Calculated band gap and surface energy for films that contain strontium

Listed here are 10 films that contain strontium together with their band gap and surface energy, each obtained from an r2SCAN calculation in VASP.

```
crystal           crystal structure    film  band gap (eV)  surface energy (J/m²)
SrBrF(100)                   P4/nmm   8.3 Å           5.05                   0.51
SrSO3(010)                   P2_1/m   5.3 Å           4.79                   0.62
SrCu2Sb2(110)                P4/nmm   6.8 Å           0.00                   0.64
SrGe2(11-20)              CdI2 type  10.3 Å           0.00                   0.64
SrCaOsH6(110)                 F-43m  10.4 Å           2.31                   0.80
SrGaSiH(11-20)                 P3m1   6.2 Å           0.00                   0.93
SrSi2(001)                   P4_132   9.7 Å           0.00                   0.94
SrHf5(110)                     P2/m   5.6 Å           0.00                   0.95
BaSrCa2Sb2O(100)               I4mm   7.2 Å           0.00                   0.99
Sr2Cu3O5(100)                  Cmmm   3.9 Å           0.00                   1.10
```

At 1.10 J/m², the surface energy of Sr2Cu3O5(100) is the highest listed, whereas that of SrBrF(100), at 0.51 J/m², is the lowest. On the whole, the surface energy runs against the band gap. Where the band gap is larger, the surface energy is usually lower. Compare SrCaOsH6(110) with SrCu2Sb2(110). The former has the larger band gap, 2.31 eV against 0.00 eV, but its surface energy is higher, 0.80 J/m² against 0.64 J/m².